The table below lists the band gap, mean nearest-neighbour distance and ionisation energy of 9 films that contain magnesium. All values were calculated with r2SCAN in the unnamed plane-wave code.

| crystal | crystal structure | film | band gap (eV) | mean nearest-neighbour distance (Å) | ionisation energy (eV) |
|---|---|---|---|---|---|
| MgSiO3(001) | C2/m | 16.7 Å | 3.5 | 1.69 | 6.288 |
| MgZn4SeS4(11-20) | R3m | 3.9 Å | 3.2 | 2.26 | 6.195 |
| Mg3Zn2CdO6(10-10) | P31m | 5.0 Å | 2.5 | 1.91 | 6.103 |
| La2MgHfO6(11-20) | R-3 | 11.4 Å | 4.3 | 2.09 | 6.048 |
| MgZn3Cd2O6(10-10) | P31m | 5.1 Å | 1.8 | 1.94 | 5.823 |
| MgS2(11-20) | R-3m | 15.9 Å | 1.4 | 2.24 | 5.328 |
| MgTe(001) | rock salt | 11.9 Å | 1.3 | 2.87 | 5.281 |
| Mg6Se5S(010) | C2/m | 17.2 Å | 1.8 | 2.63 | 5.155 |
| MgZn2N2(10-11) | P-3m1 | 12.8 Å | 0.6 | 2.06 | 3.860 |

Of all crystals in the table, La2MgHfO6(11-20) has the largest band gap, at 4.3 eV, and MgZn2N2(10-11) the smallest, at 0.6 eV. As a rule, where the ionisation energy is higher, the band gap is larger too. MgZn4SeS4(11-20) and La2MgHfO6(11-20) go against this tendency: MgZn4SeS4(11-20) has the higher ionisation energy (6.195 eV against 6.048 eV), yet its band gap is smaller, 3.2 eV against 4.3 eV.